Below are the transverse speed of sound, volume per atom and elastic constant C11 of 12 crystals that contain magnesium, all calculated with PBE+D3(BJ) in VASP 6.6.1.

```
crystal                    transverse speed of sound (km/s)  volume per atom (Å³)  C11 (GPa)
MgTe (zinc blende)                                     1.74                 32.93         47
Mg2AsI (R3m)                                           1.71                 30.64         59
Mg2AsBr (R3m)                                          1.85                 27.90         64
Mg2PBr (R3m)                                           2.13                 26.46         70
MgHgS2 (P3m1)                                          1.75                 24.04         80
MgS (zinc blende)                                      2.97                 22.22         73
CaMgHN (I4_1md)                                        4.82                 12.99        184
KMgF3 (cubic perovskite)                               3.91                 12.88        137
MgAgF3 (cubic perovskite)                              2.79                 12.23        153
NaMgF3 (cubic perovskite)                              3.96                 11.95        157
LiMgF3 (cubic perovskite)                              4.10                 11.64        164
Li2MgO2 (P-3m1)                                        5.75                  8.31        249
```

- Of all the crystals here, Li2MgO2 has the highest transverse speed of sound (5.75 km/s) and Mg2AsI the lowest (1.71 km/s).
- On the whole, the elastic constant C11 rises with the transverse speed of sound in this table.
- Mg2PBr and MgHgS2 go the other way. The transverse speed of sound is 2.13 km/s for Mg2PBr and 1.75 km/s for MgHgS2, so higher for Mg2PBr, but the elastic constant C11 of Mg2PBr is lower, 70 GPa against 80 GPa.
- In the series LiMgF3 4.10 km/s, NaMgF3 3.96 km/s, KMgF3 3.91 km/s, only one element changes, moving down its group, and the transverse speed of sound goes down every time.